Table of gap between filled and empty levels, outward shift of the neighbours and maximum shift of a host atom, point defects in crystals that contain oxygen

This entry records calculated gap between filled and empty levels, outward shift of the neighbours and maximum shift of a host atom for 11 point defects in crystals that contain oxygen. All values were obtained with PBE as implemented in VASP.

| crystal | crystal structure | defect | gap between filled and empty levels (eV) | mean outward shift of neighbours (Å) | max. shift of a host atom (Å) |
|---|---|---|---|---|---|
| YSc3O6 | R3 | Sc vacancy (site 1 of 3), cell of 39 atoms | 0.15 | 0.3 | 0.4 |
| ZrHf3O8 | Amm2 | Hf vacancy (site 2 of 2), cell of 23 atoms | 0.00 | 0.3 | 0.3 |
| ScAlO3 | R3c | Al vacancy, cell of 39 atoms | 0.10 | 0.2 | 0.3 |
| ZnCdO2 | Cm | Cd-on-Zn antisite (site 2 of 3), cell of 36 atoms | 0.02 | 0.2 | 0.2 |
| AlInO3 | R3c | In-on-Al antisite, cell of 40 atoms | 2.28 | 0.2 | 0.2 |
| MgGaInO4 | R3m | Ga vacancy, cell of 27 atoms | 0.00 | 0.2 | 0.4 |
| Mg5Zn2O7 | C2/m | Zn-on-Mg antisite (site 3 of 3), cell of 28 atoms | 2.56 | 0.0 | 0.0 |
| MgZnSn2O6 | R3 | Mg-on-Zn antisite, cell of 40 atoms | 1.98 | 0.0 | 0.0 |
| KNa2AuO2 | Pnnm | O vacancy, cell of 23 atoms | 1.54 | 0.0 | 0.4 |
| Na5AgTeO2 | P4/mmm | O vacancy, cell of 35 atoms | 1.11 | -0.1 | 0.2 |
| Sc2Si2O7 | C2/m | Si-on-Sc antisite, cell of 33 atoms | 0.00 | -0.3 | 0.7 |

- In most cases, a crystal with a larger maximum shift of a host atom has a smaller gap between filled and empty levels.
- The tendency does not hold for the O vacancy in KNa2AuO2 and the Cd-on-Zn antisite in ZnCdO2. Although the maximum shift of a host atom of the O vacancy in KNa2AuO2 is larger (0.4 Å, compared with 0.2 Å), its gap between filled and empty levels of 1.54 eV is larger than the 0.02 eV of the Cd-on-Zn antisite in ZnCdO2.
- Another exception concerns the Sc vacancy in YSc3O6 and the Hf vacancy in ZrHf3O8. Of the two, the Sc vacancy in YSc3O6 has the larger maximum shift of a host atom, 0.4 Å as opposed to 0.3 Å. Its gap between filled and empty levels, however, is larger than that of the Hf vacancy in ZrHf3O8, at 0.15 eV against 0.00 eV.
- Of the crystals in the table, 3 contain scandium. Their mean gap between filled and empty levels is 0.08 eV, while that of the other crystals is 1.19 eV.